Using optB88-vdW in VASP, we calculate the Fermi velocity and density of states near the Fermi level for each of 12 crystals of two elements. The table shows the values. A relaxation with PBE provides the crystal structures for these calculations.

```
crystal             mean Fermi velocity (×10⁵ m/s)  DOS within 0.2 eV of the Fermi level (states/eV per atom)
GePb (zinc blende)                            8.06                                                      0.206
CdAg2 (Immm)                                 13.12                                                      0.299
AlPt (CsCl type)                              9.33                                                      0.336
AlNi (R-3m)                                   6.48                                                      0.393
SiGe (P2/c)                                  10.59                                                      0.394
SiSn (P2/c)                                   9.11                                                      0.454
NbMo (Cmmm)                                   7.57                                                      0.628
TiS (NiAs type)                               2.62                                                      0.628
CrP (NiAs type)                               3.37                                                      0.632
FeNi (P4/mmm)                                 4.46                                                      0.657
Rh2Ir (CdI2 type)                             5.15                                                      1.249
IrRu (CsCl type)                              3.14                                                      1.971
```

GePb gives the lowest density of states near the Fermi level we find in this table, 0.206 states/eV per atom, while IrRu gives the highest density of states near the Fermi level, 1.971 states/eV per atom. In most cases, a higher density of states near the Fermi level goes with a lower Fermi velocity.

Rh2Ir and TiS go against this tendency: Rh2Ir has the higher density of states near the Fermi level (1.249 states/eV per atom against 0.628 states/eV per atom), yet its Fermi velocity is higher, 5.15 ×10⁵ m/s against 2.62 ×10⁵ m/s. Likewise, SiGe shows the higher density of states near the Fermi level (0.394 states/eV per atom, compared with 0.206 states/eV per atom for GePb), while its Fermi velocity is higher: 10.59 ×10⁵ m/s against 8.06 ×10⁵ m/s for GePb.